Calculated values of the density, lattice parameter a and band gap follow for 11 crystals of space group Pm-3m that contain chlorine. The method is r2SCAN, and the program is the unnamed code. The column of mean atomic mass is derived from the formula and is not a result of the calculations.

| crystal | density (g/cm³) | a (Å) | mean atomic mass (u) | band gap (eV) |
|---|---|---|---|---|
| Ag4BrCl3 | 5.808 | 5.6106 | 77.22 | 1.249 |
| Ag4Br3Cl | 6.237 | 5.7300 | 88.33 | 1.213 |
| Li4Cl3F | 2.134 | 4.9204 | 19.14 | 6.628 |
| K4BrCl3 | 2.189 | 6.3814 | 42.83 | 5.569 |
| K4I3Cl | 2.840 | 6.9432 | 71.57 | 4.744 |
| Na3ClO | 2.245 | 4.4661 | 24.08 | 2.742 |
| Li4BrCl3 | 2.506 | 5.2151 | 26.75 | 6.847 |
| Li4Br3Cl | 3.198 | 5.3982 | 37.87 | 6.154 |
| K4ICl3 | 2.298 | 6.5544 | 48.71 | 5.212 |
| Li4ClF3 | 2.364 | 4.3870 | 15.03 | 8.469 |
| K4Br3Cl | 2.564 | 6.5384 | 53.94 | 5.212 |

The largest lattice parameter a belongs to K4I3Cl (6.9432 Å), the smallest lattice parameter a to Li4ClF3 (4.3870 Å). A larger lattice parameter a generally goes with a higher mean atomic mass. Compare K4ICl3 with Ag4BrCl3: the lattice parameter a is 6.5544 Å and 5.6106 Å, so K4ICl3 has the larger lattice parameter a. The mean atomic mass of K4ICl3 (48.71 u) is nevertheless lower than that of Ag4BrCl3 (77.22 u). K4I3Cl and Ag4Br3Cl deviate too: the larger lattice parameter a belongs to K4I3Cl (6.9432 Å, against 5.7300 Å for Ag4Br3Cl), but so does the lower mean atomic mass (71.57 u, against 88.33 u). For the 4 crystals that contain potassium, the lattice parameter a averages 6.6044 Å, compared with 5.1039 Å for all others.